# Table of degree of spin polarisation near the Fermi level, net spin moment per atom and mean nearest-neighbour distance for crystals of space group P4/mmm

Below are the degree of spin polarisation near the Fermi level, net spin moment per atom and mean nearest-neighbour distance for 10 crystals of space group P4/mmm. All values were calculated with AM05 using VASP 6.6.1.

| crystal | degree of spin polarisation (%) | net moment per atom (μB) | mean nearest-neighbour distance (Å) |
|---|---|---|---|
| K2FeAgH6 | 81 | 0.177 | 1.91 |
| K2FeAuH6 | 81 | 0.180 | 1.90 |
| K2LiFeH6 | 81 | 0.193 | 1.91 |
| FeNi5PdRe | 36 | 0.555 | 2.50 |
| FeCoNi5Pd | 78 | 1.027 | 2.46 |
| CoPd | 77 | 1.116 | 2.61 |
| Fe2Ni5Pt | 61 | 1.171 | 2.48 |
| MnFe2PdPt2 | 34 | 1.752 | 2.65 |
| Mn2ZnNi | 47 | 1.782 | 2.52 |
| MnFe2CoPt2 | 44 | 1.961 | 2.54 |

In most cases, a crystal with a higher degree of spin polarisation near the Fermi level has a smaller mean nearest-neighbour distance. Against this tendency, CoPd has a higher degree of spin polarisation near the Fermi level than FeNi5PdRe (77 % against 36 %) and still a larger mean nearest-neighbour distance (2.61 Å against 2.50 Å). MnFe2PdPt2 has the largest mean nearest-neighbour distance in the table, 2.65 Å, and K2FeAuH6 the smallest, 1.90 Å.

Whether each of these crystals can be made is not shown by calculations of this kind, and a few of them exist only on paper.